Crystals that contain lanthanum: density and volume per atom

The values in the table are not measured but calculated: density and volume per atom for 10 crystals that contain lanthanum, obtained with LDA in VASP 6.6.1. The mean atomic mass is taken from the formula, not computed in the calculations.

| crystal | structure | mean atomic mass (u) | density (g/cm³) | volume per atom (Å³) |
|---|---|---|---|---|
| La3AlBi | Pm-3m | 130.5 | 5.17 | 41.94 |
| La3AlSb | Pm-3m | 113.1 | 4.68 | 40.09 |
| La3AlAs | Pm-3m | 103.7 | 4.97 | 34.62 |
| La3AlP | Pm-3m | 94.9 | 4.84 | 32.56 |
| LaS | rock salt | 85.5 | 5.92 | 23.98 |
| LaS | CsCl type | 85.5 | 6.67 | 21.29 |
| La2InNi2 | P4/mbm | 102.0 | 8.13 | 20.83 |
| LiLaSe3 | cubic perovskite | 76.6 | 6.23 | 20.39 |
| LaRu2 | cubic Laves | 113.7 | 10.53 | 17.92 |
| LaCoO3 | cubic perovskite | 49.2 | 7.89 | 10.35 |

Crystals with a higher density mostly have a smaller volume per atom. Not every pair follows this. Although La3AlBi has a higher density than La3AlP (5.17 g/cm³ against 4.84 g/cm³), its volume per atom is larger (41.94 Å³ against 32.56 Å³). Although La3AlBi has the larger volume per atom, it is the denser of the two. The reason is that its atoms are heavier on average: 130.5 u against 94.9 u for La3AlP. In the series La3AlP 32.56 Å³, La3AlAs 34.62 Å³, La3AlSb 40.09 Å³, La3AlBi 41.94 Å³, only one element changes, and the volume per atom increases every time it is replaced by the next heavier one.